**Crystals that contain aluminium: band gaps**

The band gaps below are computed values. We got them with LDA in ABINIT, for 13 crystals that contain aluminium. The geometries here were relaxed with PBEsol first. These calculations used them as they were. The mean atomic mass is here for reference. It's fixed by the formula, not computed.

```
crystal     structure  band gap (eV)  mean atomic mass (u)
Al2GaN3         I-4m2          3.217                 27.62
YAl7N8           Cmmm          3.169                 24.36
BaZrAl2O6       I-42m          3.000                 37.85
HfAl2PbO6      P4/mmm          2.204                 53.56
NaAlAgBS4         I-4          2.151                 37.11
AlGaCu2O4       P-3m1          1.394                 35.97
Sc8AlInN10       P4/m          0.536                 32.08
Al4SbAsP2        Pmm2          0.465                 45.82
AlCu            P2_13          0.000                 45.26
Ti4AlCu3       I4/mmm          0.000                 51.14
Al2GaSb2As       P3m1          0.000                 73.69
Ti2AlCu        P4/mmm          0.000                 46.57
AlSb        rock salt          0.000                 74.37
```

Now compare the band gap with the mean atomic mass. A larger band gap mostly comes with a lower mean atomic mass. Here's an exception. The band gap of HfAl2PbO6, 2.204 eV, is larger than the 0.000 eV of AlCu. Even so, the mean atomic mass of HfAl2PbO6 is higher: 53.56 u, where AlCu has 45.26 u. Here's another one. BaZrAl2O6 has the larger band gap, 3.000 eV against 0.536 eV for Sc8AlInN10. But its mean atomic mass is higher: 37.85 u against 32.08 u. There are 3 crystals here that contain antimony. On average their band gap is 0.155 eV, against 1.567 eV for the remaining ones.

One thing to keep in mind. These calculations do not tell us whether every one of these crystals can be made. Some exist only on paper.